We have now calculated the minimum direct gap and effective electron mass for 9 crystals of space group R3, using WC in GPAW, and the results are collected in the table. All geometries come from an earlier relaxation with PBEsol. The mean atomic mass is given by the formula of each crystal and is not an output of the calculations.

```
crystal    minimum direct gap (eV)  mean atomic mass (u)  electron mass (mₑ)
ScAl3O6                      5.217                 22.19                2.41
Al3InO6                      3.729                 29.18                0.36
LuAl3O6                      5.059                 35.19                0.39
AlGa2InO6                    2.823                 37.72                0.24
SiGeSn2O6                    3.046                 43.41                0.89
LuAlGa2O6                    3.267                 43.74                0.31
HfZn2SnO6                    2.580                 52.40                0.28
LiTa2CuO6                    1.144                 52.84                0.83
LiTa2AgO6                    2.175                 57.27                0.86
```

As far as this table goes, the minimum direct gap and the effective electron mass look unrelated. Of the crystals in the table, ScAl3O6 has the largest effective electron mass, at 2.41 mₑ, and AlGa2InO6 the smallest, at 0.24 mₑ.